We consider 12 crystals of space group Pm. Their formation energy and effective electron mass were calculated at the PBEsol level with VASP and are listed in the table.

| crystal | formation energy (eV/atom) | electron mass (mₑ) |
|---|---|---|
| WSnO5 | −1.85 | 0.797 |
| ZrSi2GeO8 | −2.61 | 0.669 |
| Ga3AlAs4 | −0.33 | 0.045 |
| Na2Li2ScNbN4 | −0.86 | 0.420 |
| K8Si3SnO12 | −2.13 | 0.493 |
| Y2Ti4AgAuO12 | −2.73 | 6.108 |
| Lu2Y2S3O3 | −2.82 | 0.769 |
| MgZn5Cd2O8 | −1.50 | 0.105 |
| ZrSi2GeSn2N8 | −0.54 | 0.286 |
| NaLi3ScNbN4 | −0.95 | 0.464 |
| LuY3S3O3 | −2.84 | 0.839 |
| Zn7HgTe8 | −0.36 | 0.066 |

The highest formation energy in the table belongs to Ga3AlAs4 (−0.33 eV/atom), and the lowest to LuY3S3O3 (−2.84 eV/atom). As a rule, though not without exceptions, the crystals with the higher formation energies show the smaller effective electron masses. Compared with ZrSi2GeO8, WSnO5 has a higher formation energy (−1.85 eV/atom versus −2.61 eV/atom) but an effective electron mass that is larger (0.797 mₑ versus 0.669 mₑ), contrary to the general tendency. Taking only the 7 crystals that contain oxygen, the mean formation energy comes to −2.35 eV/atom. Over all other entries it is −0.61 eV/atom.

The calculations say nothing about whether all of these crystals can be made, and several of them exist so far only on paper.